Gap between filled and empty levels, substitution energy, distance to the site's neighbours and change in volume per atom across point defects in crystals that contain arsenic

The table below lists gap between filled and empty levels, substitution energy, distance to the site's neighbours and change in volume per atom for 9 point defects in crystals that contain arsenic. All values are calculated, using r2SCAN in VASP.

<table>
<tr><th>crystal</th><th>crystal structure</th><th>defect</th><th>gap between filled and empty levels (eV)</th><th>substitution energy (eV)</th><th>mean distance to neighbours (Å)</th><th>change in volume (%)</th></tr>
<tr><td>Al2BAs3</td><td>P3m1</td><td>Ge-doped, cell of 36 atoms</td><td>0.00</td><td>-1.0</td><td>2.61</td><td>2.66</td></tr>
<tr><td>Al3GaSb3As</td><td>R3m</td><td>Pb-doped, cell of 32 atoms</td><td>0.00</td><td>1.2</td><td>2.90</td><td>2.41</td></tr>
<tr><td>CdAs2</td><td>I4_122</td><td>Bi-doped, cell of 24 atoms</td><td>0.49</td><td>0.5</td><td>2.83</td><td>1.97</td></tr>
<tr><td>Al5B2As5P2</td><td>R3m</td><td>In-doped, cell of 42 atoms</td><td>0.39</td><td>1.0</td><td>2.55</td><td>1.13</td></tr>
<tr><td>AlInSbAs</td><td>R3m</td><td>Ge-doped, cell of 28 atoms</td><td>0.00</td><td>1.6</td><td>2.67</td><td>0.93</td></tr>
<tr><td>AlGa2AsP2</td><td>P3m1</td><td>Ge-doped, cell of 24 atoms</td><td>0.00</td><td>2.2</td><td>2.44</td><td>0.26</td></tr>
<tr><td>Al2In3As5</td><td>Cm</td><td>P-doped, cell of 30 atoms</td><td>1.01</td><td>0.0</td><td>2.51</td><td>-0.70</td></tr>
<tr><td>MgSiAs2</td><td>I-42d</td><td>P-doped, cell of 32 atoms</td><td>1.51</td><td>-0.2</td><td>2.42</td><td>-0.76</td></tr>
<tr><td>In4AsP3</td><td>R3m</td><td>Al-doped, cell of 32 atoms</td><td>0.77</td><td>-0.6</td><td>2.42</td><td>-1.44</td></tr>
</table>

Gap between filled and empty levels and change in volume per atom tend to go opposite ways. Where the gap between filled and empty levels is larger, the change in volume per atom is usually smaller. The trend breaks for Bi-doped CdAs2 and Ge-doped AlGa2AsP2. Their gaps between filled and empty levels are 0.49 eV and 0.00 eV, their changes in volume per atom 1.97 % and 0.26 %. So Bi-doped CdAs2 has the larger gap between filled and empty levels but a larger change in volume per atom. Group the crystals by whether they contain aluminium. The 6 that do have a mean gap between filled and empty levels of 0.23 eV. The others come to 0.92 eV. The defects are neutral. Their energies are for atoms exchanged with the pure elements.